**Computed formation energy, density of states near the Fermi level and volume per atom for a set of crystals that contain nitrogen**

The table below lists the formation energy, density of states near the Fermi level and volume per atom of 18 crystals that contain nitrogen. All values were calculated with r2SCAN in VASP.

| crystal | structure | formation energy (eV/atom) | DOS within 0.2 eV of the Fermi level (states/eV per atom) | volume per atom (Å³) |
|---|---|---|---|---|
| ZrHf3N4 | Imm2 | −1.964 | 0.23 | 11.65 |
| ZrTi4N5 | R-3m | −1.945 | 0.41 | 10.03 |
| ZrHfTi2NbN5 | Imm2 | −1.797 | 0.40 | 10.75 |
| Zr2Ti2CN3 | R3m | −1.722 | 0.34 | 11.03 |
| Zr2HfNb2N5 | R3m | −1.670 | 0.34 | 11.40 |
| Zr4MoN5 | Immm | −1.638 | 0.41 | 11.68 |
| Hf2TiMoN4 | P4mm | −1.553 | 0.47 | 10.81 |
| Hf3VC2N2 | R3m | −1.403 | 0.33 | 11.24 |
| HfTi2RuN4 | P4mm | −1.371 | 0.50 | 10.21 |
| TiNb2MoN4 | P3m1 | −1.195 | 0.37 | 10.37 |
| Zr2Ta3NbN3 | Cm | −1.185 | 0.30 | 14.11 |
| TaNbN | Cm | −1.067 | 0.34 | 13.39 |
| Ta2NbCN2 | Amm2 | −1.060 | 0.21 | 11.67 |
| TaVN2 | Cm | −0.949 | 0.40 | 11.82 |
| Nb2RuN3 | P-3m1 | −0.619 | 0.34 | 10.36 |
| TiCr3N2 | Imm2 | −0.494 | 0.60 | 9.93 |
| W4MoN5 | P-6m2 | −0.230 | 0.52 | 10.23 |
| InN | WC type | 0.452 | 0.10 | 13.13 |

For TiCr3N2, the density of states near the Fermi level is highest in the table, at 0.60 states/eV per atom. For InN, it is lowest, at 0.10 states/eV per atom. In general, the volume per atom tends to be smaller where the density of states near the Fermi level is higher. This is a tendency, not a strict rule. The trend does not hold everywhere. Compared with Nb2RuN3, Zr4MoN5 has a higher density of states near the Fermi level (0.41 states/eV per atom against 0.34 states/eV per atom), but its volume per atom is larger (11.68 Å³ against 10.36 Å³).